The following table holds the band gap and maximum atomic spin moment of 9 crystals that contain sodium. Each value was obtained from an r2SCAN calculation in the unnamed plane-wave code. A separate relaxation with PBEsol supplied the crystal structures.

| crystal | structure | band gap (eV) | max. spin moment of an atom (μB) |
|---|---|---|---|
| NaTiSe2 | R-3m | 0.00 | 0.81 |
| Na2MnN2 | P-3m1 | 0.00 | 2.63 |
| NaMnP | P4/nmm | 0.00 | 1.97 |
| Na2IrO3 | C2/m | 0.00 | 0.45 |
| Na2CeYSe4 | C2/m | 0.21 | 0.98 |
| NaV2O5 | Pmmn | 0.53 | 0.39 |
| Na2Cu2TeO6 | C2/m | 1.63 | 0.65 |
| NaCrF4 | Cmmm | 2.63 | 2.36 |
| Na2MnCl4 | Pbam | 3.10 | 4.40 |

Sorting the crystals by maximum atomic spin moment leaves their band gaps without a recognizable pattern.